### Crystals of space group P-1 compared by effective electron mass, lattice parameter c and lattice parameter b

The table below holds calculated values of effective electron mass, lattice parameter c and lattice parameter b for 6 crystals of space group P-1. All of them come from PBE runs in SIESTA 5.4.2.

| crystal | electron mass (mₑ) | c (Å) | b (Å) |
|---|---|---|---|
| KMoS2 | 0.605 | 7.600 | 7.0075 |
| La4ScIn3O12 | 0.528 | 8.315 | 5.9947 |
| La4Sc3InO12 | 1.971 | 8.202 | 5.8843 |
| MgGe2O5 | 0.287 | 6.853 | 5.5964 |
| Hf2SiSnO8 | 0.433 | 5.605 | 5.5837 |
| ZrSiGeSnO8 | 0.291 | 5.482 | 5.4637 |

The table shows a tendency for the lattice parameter b to increase with the effective electron mass. La4Sc3InO12 and KMoS2 go against this tendency: La4Sc3InO12 has the larger effective electron mass (1.971 mₑ against 0.605 mₑ), yet its lattice parameter b is smaller (5.8843 Å against 7.0075 Å). The effective electron mass peaks at 1.971 mₑ for La4Sc3InO12 and bottoms out at 0.287 mₑ for MgGe2O5.

The calculations do not establish that all of these crystals can be made. Some of them are purely theoretical.